Computed minimum direct gaps for crystals of four elements

We calculated the minimum direct gaps of 10 crystals of four elements. The calculations used M11-L and were run in VASP 6.6.1. All structures come from an earlier relaxation with r2SCAN. The mean atomic mass is not a result of the calculations. It follows from the formula.

| crystal | structure | mean atomic mass (u) | minimum direct gap (eV) |
|---|---|---|---|
| KLiNb2O6 | R3m | 33 | 2.983 |
| KNaNb2O6 | R3m | 34 | 2.727 |
| RbKNb2O6 | R3m | 41 | 2.848 |
| CsKNb2O6 | R3m | 45 | 3.207 |
| Zn2BeSeS2 | P3m1 | 47 | 2.210 |
| MgZn2SeS2 | P3m1 | 50 | 1.977 |
| MgZn3Se2S2 | P3m1 | 55 | 2.012 |
| Zn2CdSeS2 | P3m1 | 64 | 1.431 |
| Zn3CdSe2S2 | P3m1 | 66 | 1.681 |
| Zn3HgSe2S2 | P3m1 | 77 | 1.256 |

Crystals with a larger minimum direct gap mostly have a lower mean atomic mass. CsKNb2O6 and KNaNb2O6 break the tendency. With 3.207 eV, CsKNb2O6 has a larger minimum direct gap than KNaNb2O6, which has 2.727 eV. Yet the mean atomic mass of CsKNb2O6, 45 u, is higher than that of KNaNb2O6, 34 u. The minimum direct gap ranges from 1.256 eV for Zn3HgSe2S2 to 3.207 eV for CsKNb2O6.